How crystals of space group P6_3/m compare in elastic constant C33, Young's modulus, Poisson's ratio and minimum optical phonon frequency

Here we compare 6 crystals of space group P6_3/m by their elastic constant C33, Young's modulus, Poisson's ratio and minimum optical phonon frequency. Every value comes from a PET-OMat-S calculation in UPET.

| crystal | C33 (GPa) | Young's modulus (GPa) | Poisson's ratio | min. optical phonon at Γ (cm⁻¹) |
|---|---|---|---|---|
| Si3N4 | 507.06 | 302.0 | 0.282 | 177.8 |
| Si3P4 | 129.46 | 81.4 | 0.321 | -113.5 |
| Si3As4 | 72.61 | 47.0 | 0.340 | -86.7 |
| Sn3P4 | 61.41 | 36.8 | 0.327 | -113.5 |
| TlFe3Se3 | 94.61 | 25.0 | 0.341 | 22.7 |
| TlFe3S3 | 69.34 | 21.0 | 0.185 | 22.4 |

Crystals with a higher elastic constant C33 mostly have a higher Young's modulus as well. The trend does not hold for TlFe3Se3 and Si3As4. The elastic constant C33 of TlFe3Se3 (94.61 GPa) exceeds that of Si3As4 (72.61 GPa), while the Young's modulus of TlFe3Se3 (25.0 GPa) is lower than the 47.0 GPa of Si3As4. Among the crystals, 3 contain silicon. Their mean elastic constant C33 is 236.38 GPa, against 75.12 GPa for all the others.

Negative numbers in the phonon column do not describe real vibrations. They represent imaginary frequencies, which reveal that the structure is unstable in this form.